The table lists the maximum zone-centre phonon frequency without LO shift, minimum optical phonon frequency and volume per atom of 8 crystals that contain phosphorus, calculated with PBE in CP2K.

| crystal | structure | max. phonon at Γ, no LO shift (cm⁻¹) | min. optical phonon at Γ (cm⁻¹) | volume per atom (Å³) |
|---|---|---|---|---|
| BSbP2 | P3m1 | 617.17 | 69.7 | 20.1 |
| GaIn2P3 | I-4m2 | 333.06 | -68.2 | 24.7 |
| Al4SbP2N | Pmm2 | 615.17 | 76.3 | 19.3 |
| AlTlAsP | Pmn2_1 | 390.72 | 21.6 | 25.8 |
| AlIn2AsP2 | P3m1 | 366.01 | 45.6 | 25.6 |
| MoP | I4_1md | 433.88 | 148.1 | 14.6 |
| LiZnPS4 | I-4 | 524.72 | 76.4 | 21.9 |
| Ir2P | antifluorite | 323.36 | 177.8 | 14.5 |

Compared pair by pair, the crystal whose volume per atom is larger usually has the lower minimum optical phonon frequency. AlTlAsP and GaIn2P3 run counter to this tendency. The volume per atom of AlTlAsP (25.8 Å³) exceeds that of GaIn2P3 (24.7 Å³), whereas the minimum optical phonon frequency of AlTlAsP (21.6 cm⁻¹) is higher than that of GaIn2P3 (-68.2 cm⁻¹).

The 3 crystals that contain aluminium have a mean volume per atom of 23.6 Å³, the others a mean of 19.2 Å³. Of all entries, AlTlAsP has the largest volume per atom (25.8 Å³) and Ir2P the smallest volume per atom (14.5 Å³).

PBE usually gives volumes slightly larger than measured, and so densities slightly too low. In this table, imaginary frequencies carry a negative sign. Any such value indicates that the structure is not stable in its present form. Whether all of these crystals can be made is not shown by such calculations. Some exist only on paper.